## Computed effective electron mass, effective hole mass and longitudinal speed of sound of crystals that contain iodine

The table lists 10 crystals that contain iodine with their effective electron mass, effective hole mass and longitudinal speed of sound. We calculated these values with PBE, using Quantum ESPRESSO. The calculations do not produce the mean atomic mass. We obtain it from the formula of each crystal.

```
crystal          structure  electron mass (mₑ)  hole mass (mₑ)  mean atomic mass (u)  longitudinal speed of sound (km/s)
CsPbI3    cubic perovskite               0.178             0.2                144.16                                2.28
SrI2              fluorite               0.535             0.6                113.81                                2.67
LiI              rock salt               0.290             0.8                 66.92                                2.99
Ca3PI3               Pm-3m               0.380             0.4                 75.99                                3.95
Cd4P6ICl                C2               0.317             0.5                 66.49                                4.04
K4IF3                Pm-3m               0.513             1.8                 42.54                                3.55
NaLi3I4              Pm-3m               0.294             0.7                 68.93                                2.91
NaI              rock salt               0.274             0.8                 74.95                                2.71
CsTlI2               P-3m1               0.404             1.3                147.77                                1.88
Na4H3I               Pm-3m               0.511             1.4                 27.74                                4.08
```

A higher longitudinal speed of sound usually goes with a lower mean atomic mass in this set. Compare Ca3PI3 with LiI. The longitudinal speed of sound is higher for Ca3PI3 (3.95 km/s against 2.99 km/s). The mean atomic mass is higher for Ca3PI3 (75.99 u against 66.92 u). Na4H3I has the highest longitudinal speed of sound in the table, at 4.08 km/s. CsTlI2 has the lowest, at 1.88 km/s.